Band gaps for a set of crystals of space group P4/mmm

For 6 crystals of space group P4/mmm we calculated the band gaps with HSE06, running PySCF, and the results are summarised below. Relaxation of the structures had been done with PBE ahead of these runs. The mean atomic mass column is derived from the formula and is not a result of the runs.

| crystal | mean atomic mass (u) | band gap (eV) |
|---|---|---|
| Tl2PdCl4 | 93.85 | 2.26 |
| CsRbCl2 | 72.32 | 6.13 |
| Rb2PdCl4 | 59.88 | 3.11 |
| InAlN2 | 42.45 | 1.98 |
| KCuO | 39.55 | 2.19 |
| ScAlN2 | 24.99 | 1.84 |

Crystals with a higher mean atomic mass tend to have a larger band gap as well. Compare Tl2PdCl4 and CsRbCl2: 93.85 u against 72.32 u for the mean atomic mass, but 2.26 eV against 6.13 eV for the band gap, so the band gap of Tl2PdCl4 is smaller despite its higher mean atomic mass. The mean band gap is 3.83 eV for the 3 crystals that contain chlorine and 2.00 eV for the others. At the top end, CsRbCl2 reaches a band gap of 6.13 eV, and at the bottom end ScAlN2 has 1.84 eV.